**The minimum optical phonon frequency, maximum zone-centre phonon frequency without LO shift and volume per atom of crystals that contain nitrogen**

The following table presents calculated values of the minimum optical phonon frequency, maximum zone-centre phonon frequency without LO shift and volume per atom for 11 crystals that contain nitrogen. The calculations were performed in the unnamed code with PBEsol.

| crystal | structure | min. optical phonon at Γ (cm⁻¹) | max. phonon at Γ, no LO shift (cm⁻¹) | volume per atom (Å³) |
|---|---|---|---|---|
| La3YN | Pm-3m | 78.0 | 232.20 | 27.12 |
| AlGaSbN | P3m1 | 41.5 | 612.52 | 17.93 |
| GaIn3AsN3 | P3m1 | 26.5 | 544.35 | 16.97 |
| Sc3AgN | Pm-3m | 118.6 | 439.94 | 16.81 |
| Al4GaIn7N12 | P3m1 | 73.9 | 731.37 | 13.38 |
| Ga2Ni2N | P4/mmm | −246.9 | 739.91 | 12.17 |
| Zr2HfN3 | C2/m | 114.6 | 515.03 | 11.67 |
| Ge3N4 | I-43d | 143.5 | 834.22 | 11.29 |
| Sc3AlN4 | C2/m | 200.3 | 665.69 | 10.48 |
| HfTiMo2N4 | P2/m | 131.6 | 641.29 | 10.17 |
| VMoN2 | Pmm2 | 236.4 | 644.31 | 9.14 |

The volume per atom ranges from 9.14 Å³ for VMoN2 to 27.12 Å³ for La3YN. As a general tendency, rather than a rule, the crystals with a higher minimum optical phonon frequency are those with a smaller volume per atom. The tendency does not hold for La3YN and Ga2Ni2N. The minimum optical phonon frequency is 78.0 cm⁻¹ for La3YN and −246.9 cm⁻¹ for Ga2Ni2N, but the volume per atom of La3YN, 27.12 Å³, is larger than the 12.17 Å³ of Ga2Ni2N. The negative entries in the table below are to be read as imaginary frequencies, which show that the structure, as given, is not dynamically stable.